We compute the density of states near the Fermi level, density and volume per atom of 8 crystals that contain selenium with revPBE+D3(BJ), using CP2K, and collect the results in the table below. The mean atomic mass column reflects the composition only and is not a result of the calculations.

```
crystal    structure  DOS within 0.2 eV of the Fermi level (states/eV per atom)  density (g/cm³)  volume per atom (Å³)  mean atomic mass (u)
TeSe     zinc blende                                                       0.98             4.69                 36.56                 103.3
InPbSe2       P4/mmm                                                       0.32             7.49                 26.61                 120.0
AuBiSe2         P3m1                                                       0.32             8.52                 27.48                 141.0
Cd2TeSe         R-3m                                                       0.30             7.31                 24.50                 107.8
AgBiSe2       P4/mmm                                                       0.27             8.21                 24.02                 118.7
AuBiSe2         R-3m                                                       0.26            10.09                 23.20                 141.0
CuBiSe2         R-3m                                                       0.16             8.37                 21.34                 107.6
AlAgSeO         Pmm2                                                       0.12             4.10                 23.25                  57.5
```

The volume per atom and the density of states near the Fermi level follow a common trend: where the volume per atom is larger, the density of states near the Fermi level is usually higher too. The trend does not hold for AlAgSeO and AuBiSe2 (R-3m). Although the volume per atom of AlAgSeO is larger (23.25 Å³ against 23.20 Å³), its density of states near the Fermi level is lower (0.12 states/eV per atom against 0.26 states/eV per atom). The volume per atom ranges from 21.34 Å³ for CuBiSe2 to 36.56 Å³ for TeSe.